**Mean nearest-neighbour distance, surface energy, density of states near the Fermi level and work function for a set of films that contain molybdenum**

We consider 7 films that contain molybdenum. Their mean nearest-neighbour distance, surface energy, density of states near the Fermi level and work function, given in the table, are results of PBEsol calculations carried out in the unnamed code.

```
crystal,crystal structure,film,mean nearest-neighbour distance (Å),surface energy (J/m²),DOS within 0.2 eV of the Fermi level (states/eV per atom),work function (eV)
BaMo3Se3(10-10),P6_3/m,7.7 Å,2.6863,0.365,0.36,2.617
W6Mo(110),C2/m,8.7 Å,2.6138,3.794,0.78,4.650
Ta2Mo2AsP3(010),Cm,6.6 Å,2.4315,2.617,0.57,4.694
WMoN2(100),Pmm2,4.3 Å,2.0811,2.329,0.70,4.342
TaMo3N4(010),C2/m,5.7 Å,2.0371,2.636,0.52,3.912
VMoN2(10-10),P-3m1,4.8 Å,2.0109,2.337,0.54,4.662
TiMoC2(11-20),P-6m2,7.1 Å,2.0093,2.371,0.54,4.065
```

On the whole, crystals with a larger work function also have a higher density of states near the Fermi level. Consider, as a counterexample, Ta2Mo2AsP3(010) and W6Mo(110). The work function is 4.694 eV for Ta2Mo2AsP3(010) and 4.650 eV for W6Mo(110), whereas the density of states near the Fermi level is 0.57 states/eV per atom and 0.78 states/eV per atom, so the density of states near the Fermi level of Ta2Mo2AsP3(010) is lower despite its larger work function. Of the crystals in the table, W6Mo(110) has the highest density of states near the Fermi level, at 0.78 states/eV per atom, and BaMo3Se3(10-10) the lowest, at 0.36 states/eV per atom. With work functions of 4.650 eV and 4.662 eV, W6Mo(110) and VMoN2(10-10) are almost alike in this respect, yet the density of states near the Fermi level is 0.78 states/eV per atom for the one and 0.54 states/eV per atom for the other.